# A table of degree of spin polarisation near the Fermi level and density of states near the Fermi level for crystals of space group C2/m that contain palladium

What we had here were 10 crystals of space group C2/m that contain palladium, and for each of them we calculated the degree of spin polarisation near the Fermi level and density of states near the Fermi level with WC, using FLEUR MaX-R8.1. The geometries came from an earlier relaxation with PBEsol.

\begin{tabular}{lrr}
\hline
crystal & degree of spin polarisation (\%) & DOS within 0.2 eV of the Fermi level (states/eV per atom) \\
\hline
Fe2PdPt & 57.4 & 0.815 \\
Co2PdPt & 68.1 & 1.065 \\
FeCo2Pd & 73.6 & 1.042 \\
Mn2PdPt & 5.9 & 0.931 \\
Co5Pd3 & 72.8 & 1.005 \\
Ni2PdPt & 67.4 & 1.472 \\
Ni3Pd & 78.6 & 1.565 \\
FePd3 & 59.2 & 0.927 \\
Co3Pd & 71.5 & 0.997 \\
Ni7Pd & 78.8 & 1.602 \\
\hline
\end{tabular}

- On the whole, degree of spin polarisation near the Fermi level and density of states near the Fermi level moved together here. Where the degree of spin polarisation near the Fermi level was higher, the density of states near the Fermi level was mostly higher.
- Take Co5Pd3 and Ni2PdPt. Co5Pd3 had a higher degree of spin polarisation near the Fermi level (72.8 % vs. 67.4 %) but a lower density of states near the Fermi level (1.005 states/eV per atom vs. 1.472 states/eV per atom), which went against the trend.
- Ni7Pd stood out with the highest degree of spin polarisation near the Fermi level of the set, 78.8 %, and Mn2PdPt with the lowest degree of spin polarisation near the Fermi level, 5.9 %.
- With almost equal degrees of spin polarisation near the Fermi level (68.1 % for Co2PdPt, 67.4 % for Ni2PdPt), the two still differed clearly in density of states near the Fermi level, 1.065 states/eV per atom against 1.472 states/eV per atom.
- When we split the table, the 4 crystals that contain platinum averaged a degree of spin polarisation near the Fermi level of 49.7 % and the rest one of 72.4 %.